### A comparison of surface energy, band gap and ionisation energy among films with (10-10) faces

For 10 films with (10-10) faces, the surface energy, band gap and ionisation energy were calculated with r2SCAN using GPAW 26.7.0, and the results are collected in the following table.

| crystal | crystal structure | film | surface energy (J/m²) | band gap (eV) | ionisation energy (eV) |
|---|---|---|---|---|---|
| GaSb(10-10) | wurtzite | 11.4 Å | 0.48 | 0.68 | 4.695 |
| BP(10-10) | wurtzite | 11.0 Å | 1.59 | 0.73 | 5.164 |
| ZnPbSeS(10-10) | P6_3mc | 10.2 Å | 0.21 | 1.42 | 5.440 |
| CdTe(10-10) | wurtzite | 7.9 Å | 0.24 | 1.79 | 5.555 |
| AlAs(10-10) | wurtzite | 3.5 Å | 0.61 | 2.92 | 5.906 |
| Cd2SeS(10-10) | P6_3mc | 7.3 Å | 0.42 | 1.45 | 5.917 |
| CdSe(10-10) | wurtzite | 14.9 Å | 0.33 | 1.42 | 5.955 |
| HgSe(10-10) | P3_121 | 9.8 Å | 0.33 | 1.53 | 6.069 |
| ZnS(10-10) | wurtzite | 9.8 Å | 0.50 | 2.83 | 6.219 |
| KAlMo2O8(10-10) | P-3m1 | 4.9 Å | 2.24 | 0.53 | 6.498 |

Comparing the surface energy with the ionisation energy across the table reveals no clear trend. The two ends of the range in ionisation energy are marked by KAlMo2O8(10-10), with 6.498 eV, and by GaSb(10-10), with 4.695 eV.